Films that contain silicon: ionisation energy, electron affinity and band gap

This entry recorded the ionisation energy, electron affinity and band gap of 10 films that contain silicon. All values were calculated at the HSE06 level with VASP 6.6.1. Structural relaxation had been carried out earlier with a different method, PBE.

| crystal | crystal structure | film | ionisation energy (eV) | electron affinity (eV) | band gap (eV) |
|---|---|---|---|---|---|
| SiGe2C3(010) | Cm | 6.4 Å | 5.01 | 4.3 | 0.67 |
| Si2PbC3(100) | Imm2 | 9.8 Å | 5.55 | 4.6 | 0.96 |
| SiGe4Sn(11-20) | P3m1 | 8.3 Å, H-capped | 4.92 | 3.4 | 1.53 |
| SiGeSn(010) | Cm | 6.3 Å, H-capped | 5.15 | 3.1 | 2.04 |
| SiGe3Sn2(010) | Cm | 4.3 Å, H-capped | 5.40 | 3.0 | 2.43 |
| SiGeN2O(010) | Cm | 6.0 Å | 7.49 | 4.3 | 3.18 |
| Si3Ge(010) | P2_1/m | 3.9 Å, H-capped | 6.06 | 2.4 | 3.64 |
| MgSiN2(010) | Pna2_1 | 13.0 Å | 6.35 | 2.1 | 4.21 |
| Si7S12O2(110) | – | 14 Å, O at the surface | 8.36 | 4.0 | 4.31 |
| SiGeO4(010) | P2_12_12 | 9.4 Å | 8.73 | 3.8 | 4.92 |

- The table showed a tendency for crystals of larger band gap to have a higher ionisation energy.
- An exception was SiGeSn(010): its band gap of 2.04 eV was larger than the 0.96 eV of Si2PbC3(100), yet its ionisation energy, 5.15 eV, was lower than that of Si2PbC3(100), 5.55 eV.
- Of the crystals listed, SiGeO4(010) had the largest band gap, 4.92 eV, and SiGe2C3(010) had the smallest band gap, 0.67 eV.
- The 3 crystals that contain oxygen had a mean band gap of 4.14 eV, the others a mean of 2.21 eV.